Results for crystals of space group F-43m: volume per atom and elastic constant C11

Below are the volume per atom and elastic constant C11 of 9 crystals of space group F-43m. They were calculated with UPET, using PET-MAD-S 1.6.

```
crystal   volume per atom (Å³)  C11 (GPa)
Ag2HgGe                 19.348       56.1
KLaCd4                  26.555       70.5
Li2AlRh                 13.213      109.3
InCuAgPd                15.975      111.4
InCu4Sn                 14.951      120.3
ZrSiO4                  23.174      120.9
LuYMgOs                 21.323      129.8
TiSiO4                  20.405      132.4
TiCu4Ir                 12.460      313.8
```

In these results, volume per atom and elastic constant C11 did not appear to be related in any clear way.